# Crystals of space group Pm-3m: mean nearest-neighbour distance and elastic constant C11

In this table, 17 crystals of space group Pm-3m appear with their mean nearest-neighbour distance and elastic constant C11. None of the numbers were measured. All were calculated with PET-OMat-S in UPET.

| crystal | mean nearest-neighbour distance (Å) | C11 (GPa) |
|---|---|---|
| TiCr3N4 | 2.0793 | 515 |
| Nb15In | 2.8506 | 219 |
| SrP6 | 2.3354 | 21 |
| SrCo3O4 | 2.2969 | 226 |
| SrEu3O4 | 2.5571 | 190 |
| Ag8SeS3 | 2.7115 | 70 |
| Mn3PdN | 2.1312 | 211 |
| Mn4N | 2.0287 | 396 |
| Sc3AlC | 2.4425 | 209 |
| Ge | 2.7027 | 175 |
| Ru3GaC | 2.1759 | 487 |
| Y3TlC | 2.6636 | 168 |
| Zr3TiN4 | 2.2644 | 484 |
| Si3Bi5 | 3.0445 | 131 |
| Al8Pt7Ru | 2.6556 | 198 |
| LiCo3C | 2.0127 | 354 |
| YPd3B | 2.3377 | 221 |

Of all entries, TiCr3N4 has the highest elastic constant C11 (515 GPa) and SrP6 the lowest (21 GPa). As a tendency, mean nearest-neighbour distance drops as elastic constant C11 grows. Entries with a higher elastic constant C11 generally show a smaller mean nearest-neighbour distance. Not every pair follows this. Nb15In has a higher elastic constant C11 than SrP6, 219 GPa against 21 GPa, yet its mean nearest-neighbour distance is larger: 2.8506 Å against 2.3354 Å. The 4 crystals that contain nitrogen have a mean elastic constant C11 of 402 GPa. For the others, the mean is 205 GPa.